### Crystals that contain hafnium: elastic constant C13 and elastic constant C44

The table lists elastic constant C13 and elastic constant C44 for 9 crystals that contain hafnium, calculated with PBE+D3(BJ) in VASP 6.6.1.

| crystal | structure | C13 (GPa) | C44 (GPa) |
|---|---|---|---|
| HfSn3Se6S2 | P3m1 | 13.8 | 11 |
| HfTeSe | P3m1 | 11.6 | 16 |
| HfS2 | P6_3mc | 9.8 | 8 |
| ZrHfSeS3 | P3m1 | 9.0 | 13 |
| Hf3Se2S4 | P-3m1 | 8.8 | 13 |
| Hf3SeS5 | P3m1 | 8.6 | 12 |
| Hf3SeS5 | R3 | 8.4 | 12 |
| Hf4SeS7 | P3m1 | 8.4 | 12 |
| Zr3HfP4I4 | P3m1 | 7.9 | 14 |

The highest elastic constant C44 belongs to HfTeSe, at 16 GPa. The lowest belongs to HfS2, at 8 GPa. In this table, elastic constant C44 does not follow elastic constant C13 in any clear way.